Calculated band gap and formation energy of crystals that contain aluminium

For 9 crystals that contain aluminium, the table gives the band gap and formation energy as SCAN calculations in VASP yield them.

| crystal | structure | band gap (eV) | formation energy (eV/atom) |
|---|---|---|---|
| TiAl | WC type | 0.00 | -0.30 |
| Al2Si | CdI2 type | 0.00 | 0.18 |
| TiAlCoCu | P4mm | 0.00 | -0.42 |
| Al2Co | antifluorite | 0.00 | -0.28 |
| Al4Cu | I4/mmm | 0.00 | -0.11 |
| AlIn3N4 | P3m1 | 0.53 | -0.40 |
| MgTiAl2O6 | P4/mmm | 0.61 | -2.70 |
| SrAlSiH | P3m1 | 0.86 | -0.53 |
| AlInAsP | R3m | 1.66 | -0.48 |

The formation energy ranges from -2.70 eV/atom for MgTiAl2O6 to 0.18 eV/atom for Al2Si. A higher formation energy usually goes with a smaller band gap, although the trend is not strict. AlInAsP and MgTiAl2O6 run against this trend: AlInAsP has the higher formation energy (-0.48 eV/atom against -2.70 eV/atom), yet its band gap is larger, 1.66 eV against 0.61 eV. A mean formation energy of -1.14 eV/atom characterizes the 3 crystals that contain titanium, while the remaining crystals average -0.27 eV/atom.

Calculations like these do not establish that every crystal here can be made. Several exist only on paper.